**Crystals of space group Imm2: Poisson's ratio, Young's modulus, longitudinal speed of sound and bulk modulus**

Below are PBEsol results for 15 crystals of space group Imm2. The calculations were run in the unnamed plane-wave code and give the Poisson's ratio, Young's modulus, longitudinal speed of sound and bulk modulus of each crystal.

```json
[
  {"crystal": "Si2Ge3Sn", "Poisson's ratio": 0.225, "Young's modulus (GPa)": 115.59, "longitudinal speed of sound (km/s)": 5.350, "bulk modulus (GPa)": 70.15},
  {"crystal": "TiTaSiC3", "Poisson's ratio": 0.241, "Young's modulus (GPa)": 435.81, "longitudinal speed of sound (km/s)": 7.897, "bulk modulus (GPa)": 280.29},
  {"crystal": "Ga5SbAs4", "Poisson's ratio": 0.243, "Young's modulus (GPa)": 99.28, "longitudinal speed of sound (km/s)": 4.675, "bulk modulus (GPa)": 64.38},
  {"crystal": "Ti3Al3CoIr2Ru3", "Poisson's ratio": 0.258, "Young's modulus (GPa)": 342.85, "longitudinal speed of sound (km/s)": 6.467, "bulk modulus (GPa)": 236.36},
  {"crystal": "TaNbP2", "Poisson's ratio": 0.262, "Young's modulus (GPa)": 302.21, "longitudinal speed of sound (km/s)": 6.423, "bulk modulus (GPa)": 210.90},
  {"crystal": "Al5SbAs4", "Poisson's ratio": 0.269, "Young's modulus (GPa)": 93.80, "longitudinal speed of sound (km/s)": 5.510, "bulk modulus (GPa)": 67.58},
  {"crystal": "Al2Ga2InP5", "Poisson's ratio": 0.269, "Young's modulus (GPa)": 113.30, "longitudinal speed of sound (km/s)": 6.244, "bulk modulus (GPa)": 81.68},
  {"crystal": "In2BSb3", "Poisson's ratio": 0.277, "Young's modulus (GPa)": 72.52, "longitudinal speed of sound (km/s)": 3.926, "bulk modulus (GPa)": 54.28},
  {"crystal": "Al5AsP3N", "Poisson's ratio": 0.283, "Young's modulus (GPa)": 124.14, "longitudinal speed of sound (km/s)": 7.455, "bulk modulus (GPa)": 95.24},
  {"crystal": "Zn4BeTe2Se3", "Poisson's ratio": 0.292, "Young's modulus (GPa)": 75.61, "longitudinal speed of sound (km/s)": 4.286, "bulk modulus (GPa)": 60.71},
  {"crystal": "In5Sb2As3", "Poisson's ratio": 0.293, "Young's modulus (GPa)": 61.50, "longitudinal speed of sound (km/s)": 3.791, "bulk modulus (GPa)": 49.50},
  {"crystal": "In5SbAs4", "Poisson's ratio": 0.293, "Young's modulus (GPa)": 64.94, "longitudinal speed of sound (km/s)": 3.908, "bulk modulus (GPa)": 52.40},
  {"crystal": "AgSi2P3", "Poisson's ratio": 0.311, "Young's modulus (GPa)": 107.81, "longitudinal speed of sound (km/s)": 6.344, "bulk modulus (GPa)": 95.12},
  {"crystal": "Zn3Hg2Se5", "Poisson's ratio": 0.334, "Young's modulus (GPa)": 58.49, "longitudinal speed of sound (km/s)": 3.633, "bulk modulus (GPa)": 58.80},
  {"crystal": "Hg3TeSeS", "Poisson's ratio": 0.376, "Young's modulus (GPa)": 37.30, "longitudinal speed of sound (km/s)": 2.938, "bulk modulus (GPa)": 50.18}
]
```

Of all crystals listed, TiTaSiC3 has the highest bulk modulus (280.29 GPa). In5Sb2As3 has the lowest bulk modulus (49.50 GPa). Sorting by longitudinal speed of sound roughly sorts the crystals by bulk modulus as well. Where the longitudinal speed of sound is higher, the bulk modulus is usually higher.

The trend does not hold for In5SbAs4 and Zn3Hg2Se5. In5SbAs4 has a higher longitudinal speed of sound than Zn3Hg2Se5 (3.908 km/s and 3.633 km/s). Its bulk modulus of 52.40 GPa is still lower than the 58.80 GPa of Zn3Hg2Se5. 5 crystals in the table contain antimony. Their mean bulk modulus is 57.63 GPa. The remaining crystals average 123.94 GPa.